## Films that contain silicon compared by density of states near the Fermi level and work function

This table covers 12 films that contain silicon and gives density of states near the Fermi level and work function for each. The values come from PBE calculations run in VASP. PBEsol was used for the relaxation that preceded these calculations.

```
crystal	crystal structure	film	DOS within 0.2 eV of the Fermi level (states/eV per atom)	work function (eV)
CoPtSiGe(010)	Pmc2_1	12.1 Å	0.35	4.617
Si3Ge2C(11-20)	P3m1	9.1 Å	0.16	4.493
ScSi(001)	Cmcm	5.5 Å	1.06	3.640
ZrTiSi4(010)	Amm2	3.6 Å	0.98	4.337
Ni2SiGe(100)	Pmn2_1	10.1 Å	0.38	4.710
VSi2(0001)	P6_222	8.4 Å	0.97	4.106
TaWSi2Ge2(010)	Amm2	4.6 Å	0.77	4.428
HfSi(100)	Pnma	3.4 Å	0.87	3.180
TiNiSi4(11-20)	R-3m	7.3 Å	0.47	4.532
WMoSi4(010)	Cmmm	3.9 Å	1.12	4.457
CoNiSi2Ge2(11-20)	R3m	7.8 Å	0.43	4.829
MoSiGe(110)	I4mm	9.2 Å	0.55	4.204
```

Where the density of states near the Fermi level is higher, the work function is mostly smaller. Compare WMoSi4(010) with HfSi(100). The density of states near the Fermi level is 1.12 states/eV per atom for WMoSi4(010) and 0.87 states/eV per atom for HfSi(100). The work function is 4.457 eV and 3.180 eV. So WMoSi4(010) has the higher density of states near the Fermi level and yet the larger work function. Averaged over the 6 crystals that contain germanium, the density of states near the Fermi level is 0.44 states/eV per atom. Over all other crystals it is 0.91 states/eV per atom.